Calculated volume per atom and formation energy for crystals that contain boron

Calculations with PBEsol in VASP gave the volume per atom and formation energy of 8 crystals that contain boron shown in the table. The column for mean atomic mass is computed from the formula alone.

\begin{tabular}{lrrrr}
\hline
crystal & structure & volume per atom (Å³) & formation energy (eV/atom) & mean atomic mass (u) \\
\hline
NbBC2 & P6\_3mc & 10.093 & 0.546 & 31.9 \\
CuSiB & P6\_3/mmc & 11.647 & 0.394 & 34.1 \\
ScInBN3 & P-3m1 & 12.475 & -0.190 & 35.4 \\
Ga5BP2N4 & P3m1 & 12.744 & -0.399 & 39.8 \\
In3B3AsN5 & Cm & 12.900 & 0.047 & 43.5 \\
InAgB2C2 & P-3m1 & 10.961 & 0.381 & 44.7 \\
GaBSbP & R3m & 17.849 & 0.020 & 58.3 \\
Ti3Ga2Pt3B & Amm2 & 14.107 & -0.612 & 97.7 \\
\hline
\end{tabular}

Volume per atom and formation energy tend to move in opposite directions across the table. The tendency does not hold for In3B3AsN5 compared with ScInBN3. Although In3B3AsN5 has the larger volume per atom (12.900 Å³, against 12.475 Å³ for ScInBN3), its formation energy of 0.047 eV/atom is higher than the -0.190 eV/atom of ScInBN3. Of all entries, NbBC2 has the highest formation energy, at 0.546 eV/atom, and Ti3Ga2Pt3B the lowest, at -0.612 eV/atom. The 3 crystals that contain gallium have a mean formation energy of -0.330 eV/atom. For the others, the mean is 0.236 eV/atom.

These calculations do not show whether all of these crystals can be made. Some exist only on paper.